**Exercise: comparing defect formation energy and maximum shift of a host atom across point defects in crystals that contain oxygen**

The following table collects the defect formation energy and maximum shift of a host atom for 10 point defects in crystals that contain oxygen. Every entry comes from a calculation with MACE-MPA-0 in MACE.

```
crystal	crystal structure	defect	defect formation energy (eV)	max. shift of a host atom (Å)
Si3SnO8	Immm	O vacancy (site 2 of 3), cell of 35 atoms	4.30	0.872
CaGa4O7	C2/c	Ga vacancy (site 1 of 2), cell of 23 atoms	9.63	0.796
HfGeO4	P6_3mc	O vacancy (site 2 of 2), cell of 35 atoms	4.52	0.481
Zn5CdO6	P3m1	Zn vacancy (site 2 of 5), cell of 35 atoms	4.48	0.418
Na3InO2	Pmmm	In vacancy, cell of 23 atoms	0.44	0.410
LaYHf2O7	Imma	Hf-on-La antisite, cell of 44 atoms	1.43	0.291
TaNbAl2N4O2	P1	O vacancy (next to 1 Al and 1 Ta), cell of 29 atoms	6.26	0.212
Ba2CuHgO4	P4/mmm	Hg interstitial, cell of 33 atoms	1.50	0.203
ZrHf2TiO8	Cmm2	Li interstitial, cell of 25 atoms	-1.29	0.157
Ba3Zr2O7	I4/mmm	O vacancy (site 3 of 3), cell of 23 atoms	6.02	0.114
```

If we sort the crystals by defect formation energy, the maximum shift of a host atom values come out in no recognisable order. If we sort by defect formation energy, the Ga vacancy in CaGa4O7 comes out on top with 9.63 eV and the Li interstitial in ZrHf2TiO8 ends up last with -1.29 eV. The mean defect formation energy is 1.55 eV for the 3 crystals that contain hafnium and 4.66 eV for those that do not.